# Crystals of the WC type that contain sulfur: calculated density and lattice parameter c

The table that follows reports the density and lattice parameter c of 7 crystals of the WC type that contain sulfur, each calculated with r2SCAN in GPAW.

| crystal | density (g/cm³) | c (Å) |
|---|---|---|
| VS | 5.2 | 3.082 |
| TiS | 4.5 | 3.215 |
| NbS | 6.7 | 3.311 |
| TaS | 11.5 | 3.322 |
| WS | 12.4 | 3.361 |
| HfS | 10.2 | 3.438 |
| GeS | 4.4 | 3.514 |

The density ranges from 4.4 g/cm³ for GeS up to 12.4 g/cm³ for WS. The data give no clear sign that the density depends on the lattice parameter c in this set.